# Crystals of three elements: longitudinal speed of sound, elastic constant C33, elastic constant C11 and transverse speed of sound

Listed are 14 crystals of three elements with their longitudinal speed of sound, elastic constant C33, elastic constant C11 and transverse speed of sound, as calculated with PET-OMat-S in UPET.

<table>
<tr><th>crystal</th><th>structure</th><th>longitudinal speed of sound (km/s)</th><th>C33 (GPa)</th><th>C11 (GPa)</th><th>transverse speed of sound (km/s)</th></tr>
<tr><td>CaAl2C2</td><td>P-3m1</td><td>9.325</td><td>235</td><td>280.0</td><td>5.916</td></tr>
<tr><td>Zr2Nb3N5</td><td>P-6m2</td><td>8.050</td><td>631</td><td>482.9</td><td>4.690</td></tr>
<tr><td>ScGa3C3</td><td>P6_3/mmc</td><td>7.223</td><td>227</td><td>347.8</td><td>4.461</td></tr>
<tr><td>ZrSiC2</td><td>R3m</td><td>7.165</td><td>335</td><td>262.4</td><td>3.521</td></tr>
<tr><td>NiRhRu2</td><td>P3m1</td><td>5.977</td><td>444</td><td>430.8</td><td>3.215</td></tr>
<tr><td>Ta2CrC2</td><td>R-3m</td><td>5.692</td><td>394</td><td>408.9</td><td>3.222</td></tr>
<tr><td>Ti3Co4Ag</td><td>R-3m</td><td>5.446</td><td>236</td><td>251.2</td><td>2.557</td></tr>
<tr><td>VFeAs2</td><td>P-3m1</td><td>5.299</td><td>181</td><td>155.7</td><td>2.784</td></tr>
<tr><td>Co2NiIr</td><td>P-6m2</td><td>5.198</td><td>353</td><td>372.6</td><td>2.871</td></tr>
<tr><td>AlCu3Pt</td><td>R3m</td><td>4.700</td><td>267</td><td>237.1</td><td>2.362</td></tr>
<tr><td>Hf3NbFe8</td><td>P3m1</td><td>4.248</td><td>232</td><td>189.9</td><td>2.413</td></tr>
<tr><td>Mn2ZnCd</td><td>P4/mmm</td><td>4.200</td><td>108</td><td>124.2</td><td>2.356</td></tr>
<tr><td>BaSnS2</td><td>R-3m</td><td>4.137</td><td>67</td><td>73.2</td><td>2.304</td></tr>
<tr><td>K3NbSe4</td><td>R3c</td><td>2.772</td><td>24</td><td>26.5</td><td>1.556</td></tr>
</table>

A higher elastic constant C33 generally goes with a higher elastic constant C11 in this set. AlCu3Pt departs from this. Its elastic constant C33 is higher than that of ScGa3C3 (267 GPa against 227 GPa), yet its elastic constant C11 is lower (237.1 GPa against 347.8 GPa). The elastic constant C11 is highest for Zr2Nb3N5, at 482.9 GPa, and lowest for K3NbSe4, at 26.5 GPa.